For 17 films with (010) faces, the ionisation energy, electron affinity, band gap and surface energy given here were obtained from PBEsol calculations carried out with ABINIT 10.8.3.

| crystal | crystal structure | film | ionisation energy (eV) | electron affinity (eV) | band gap (eV) | surface energy (J/m²) |
|---|---|---|---|---|---|---|
| Ge2SiN4(010) | P2_1/m | 4.6 Å | 6.06 | 5.5 | 0.531 | 2.48 |
| AlGa5P6(010) | Cm | 5.8 Å | 5.50 | 5.2 | 0.305 | 0.93 |
| HfZn2SnO6(010) | P2_1/c | 5.4 Å | 6.34 | 4.7 | 1.668 | 1.17 |
| Al2GaP3(010) | Imm2 | 11.6 Å | 5.55 | 4.4 | 1.162 | 1.03 |
| Ga3InP4(010) | Cm | 9.8 Å | 5.28 | 4.4 | 0.908 | 0.79 |
| AlGa2AsP2(010) | Cm | 7.8 Å | 5.36 | 4.3 | 1.090 | 0.84 |
| Sc2GeTe3Se(010) | Imm2 | 8.7 Å | 4.50 | 4.2 | 0.257 | 0.39 |
| AlGa2As2P(010) | Cm | 7.9 Å | 5.24 | 4.2 | 1.032 | 0.78 |
| Al3GaP4(010) | Cm | 9.6 Å | 5.72 | 4.0 | 1.671 | 0.88 |
| GaAl3N4(010) | Cm | 4.7 Å | 5.49 | 3.7 | 1.836 | 2.39 |
| TiSiN2O(010) | Cc | 11.6 Å | 5.21 | 3.3 | 1.866 | 1.61 |
| AlHO2(010) | Pnma | 7.1 Å | 6.55 | 2.6 | 3.918 | 1.88 |
| YSc2In2N5(010) | Immm | 4.7 Å | 3.85 | 2.4 | 1.478 | 0.97 |
| ZrHfO4(010) | P2_1/m | 7.1 Å | 5.85 | 2.3 | 3.514 | 1.15 |
| Y2Si2O7(010) | P2_1/c | 10.8 Å | 6.54 | 2.3 | 4.210 | 1.09 |
| SrSnO2(010) | P2_1/m | 8.9 Å | 3.95 | 2.0 | 1.971 | 0.53 |
| CaH2(010) | Pnma | 3.5 Å | 5.08 | 1.9 | 3.214 | 0.66 |

There is a general tendency for the ionisation energy to be higher in crystals whose surface energy is higher. TiSiN2O(010) and Al3GaP4(010) go against this: TiSiN2O(010) has the higher surface energy of the two (1.61 J/m² against 0.88 J/m²), yet its ionisation energy is lower (5.21 eV against 5.72 eV). At one end of the range stands AlHO2(010), whose ionisation energy of 6.55 eV is the highest in the table, and at the other end YSc2In2N5(010), with 3.85 eV.